Effective electron mass, density and formation energy in crystals that contain niobium

For 6 crystals that contain niobium I computed the effective electron mass, density and formation energy using PBE as implemented in CP2K 2026.2. The values are collected below.

```
crystal    structure  electron mass (mₑ)  density (g/cm³)  formation energy (eV/atom)
LuNbPb2O6      Fm-3m                 0.3              8.8                     -2.2199
K2TaNbO6       Fm-3m                 0.4              5.7                     -2.6177
NbCuO3          R-3c                 0.5              5.9                     -1.8343
Nb2O5           Pbam                 1.0              3.5                     -2.5563
YNbO4           Imm2                 1.2              3.1                     -3.0198
NbAg3S4        P-43m                 1.3              4.0                     -0.5063
```

In this set the density is lowest for YNbO4 (3.1 g/cm³) and highest for LuNbPb2O6 (8.8 g/cm³). On the whole, the density is lower where the effective electron mass is larger. NbCuO3 does not fit this: its effective electron mass is larger than that of K2TaNbO6 (0.5 mₑ against 0.4 mₑ), yet its density is higher (5.9 g/cm³ against 5.7 g/cm³).